# Calculated c-axis thermal expansion coefficient at 300 K, mean nearest-neighbour distance and longitudinal speed of sound of crystals of space group P-4m2

The table below lists the c-axis thermal expansion coefficient at 300 K, mean nearest-neighbour distance and longitudinal speed of sound of 11 crystals of space group P-4m2, which we calculate with PET-OMAD-S in UPET.

| crystal | c-axis thermal expansion coefficient at 300 K (×10⁻⁶/K) | mean nearest-neighbour distance (Å) | longitudinal speed of sound (km/s) |
|---|---|---|---|
| B2PN | -1 | 1.7306 | 12.18 |
| B2AsN | -8 | 1.7755 | 8.70 |
| InBN2 | 8 | 1.7773 | 7.60 |
| GeSiC2 | 4 | 1.9156 | 9.31 |
| ZnBeS2 | 7 | 2.1692 | 6.46 |
| AlBAs2 | 9 | 2.2163 | 6.11 |
| Si3Ge | 3 | 2.3658 | 6.80 |
| GaBSb2 | 5 | 2.3987 | 4.50 |
| SiGe3 | 10 | 2.4159 | 5.23 |
| Si2GeSn | 7 | 2.4664 | 5.16 |
| SiGe2Sn | 21 | 2.4792 | 4.48 |

The table places SiGe2Sn at one end of the c-axis thermal expansion coefficient at 300 K range, with 21 ×10⁻⁶/K, and B2AsN at the other, with -8 ×10⁻⁶/K. Most crystals that have a higher longitudinal speed of sound show a smaller c-axis thermal expansion coefficient at 300 K. One departure is seen for InBN2, whose longitudinal speed of sound of 7.60 km/s is higher than the 4.50 km/s of GaBSb2, while its c-axis thermal expansion coefficient at 300 K of 8 ×10⁻⁶/K is larger than the 5 ×10⁻⁶/K of GaBSb2. A mean c-axis thermal expansion coefficient at 300 K of 0 ×10⁻⁶/K holds for the 3 crystals that contain nitrogen, against 8 ×10⁻⁶/K for the remaining ones.